**Densities of states near the Fermi level of crystals of four elements**

Calculated values of densities of states near the Fermi level for 7 crystals of four elements are collected in the table. The calculations used PBEsol in GPAW. The crystal structures were relaxed beforehand with another method, PBE. The column of mean atomic mass follows from the formula alone.

| crystal | structure | DOS within 0.2 eV of the Fermi level (states/eV per atom) | mean atomic mass (u) |
|---|---|---|---|
| Li2NbBiS6 | R3 | 0.656 | 51 |
| Sr2RuSnO6 | I4/m | 0.456 | 49 |
| SrCaCu2Se4 | P4/mmm | 0.315 | 71 |
| Sr2HfNbO6 | P4/mmm | 0.224 | 54 |
| Ba2TiNbO6 | Fm-3m | 0.216 | 51 |
| Ba2NbAsO6 | P4/mmm | 0.062 | 54 |
| AlGaAsN | Pmc2_1 | 0.020 | 46 |

Here, knowing the density of states near the Fermi level of a crystal says little about its mean atomic mass. Li2NbBiS6 shows the highest density of states near the Fermi level here (0.656 states/eV per atom), AlGaAsN the lowest (0.020 states/eV per atom).